None of the values in this table are measured. The transverse speed of sound, longitudinal speed of sound, Young's modulus and lattice parameter a of these 7 crystals of space group Pmm2 that contain silicon come from SevenNet-0 calculations carried out in SevenNet 0.13.0.

```json
[
  {"crystal": "VWSiN", "transverse speed of sound (km/s)": 2.296, "longitudinal speed of sound (km/s)": 6.08, "Young's modulus (GPa)": 137, "a (Å)": 2.8464},
  {"crystal": "WMoSiN", "transverse speed of sound (km/s)": 2.259, "longitudinal speed of sound (km/s)": 5.73, "Young's modulus (GPa)": 145, "a (Å)": 2.8802},
  {"crystal": "NiIrSi2", "transverse speed of sound (km/s)": 2.391, "longitudinal speed of sound (km/s)": 5.54, "Young's modulus (GPa)": 158, "a (Å)": 2.8897},
  {"crystal": "HfTiW2Si4", "transverse speed of sound (km/s)": 2.249, "longitudinal speed of sound (km/s)": 5.25, "Young's modulus (GPa)": 132, "a (Å)": 3.0584},
  {"crystal": "ZrTiW2Si4", "transverse speed of sound (km/s)": 2.387, "longitudinal speed of sound (km/s)": 5.43, "Young's modulus (GPa)": 128, "a (Å)": 3.0872},
  {"crystal": "CoNi2PdSi8", "transverse speed of sound (km/s)": 1.838, "longitudinal speed of sound (km/s)": 5.82, "Young's modulus (GPa)": 49, "a (Å)": 3.8687},
  {"crystal": "Si5Ge6Sn", "transverse speed of sound (km/s)": 2.461, "longitudinal speed of sound (km/s)": 4.90, "Young's modulus (GPa)": 68, "a (Å)": 3.9951}
]
```

Of all the crystals listed, Si5Ge6Sn has the largest lattice parameter a (3.9951 Å) and VWSiN the smallest (2.8464 Å). A higher Young's modulus usually goes with a smaller lattice parameter a in this table. This is a tendency, and it has exceptions. A counterexample is NiIrSi2, which has a higher Young's modulus than VWSiN (158 GPa against 137 GPa) and still a lattice parameter a that is larger (2.8897 Å against 2.8464 Å). It helps to group the crystals. Those that contain tungsten, 4 in all, have a mean lattice parameter a of 2.9680 Å, while the others come to 3.5845 Å.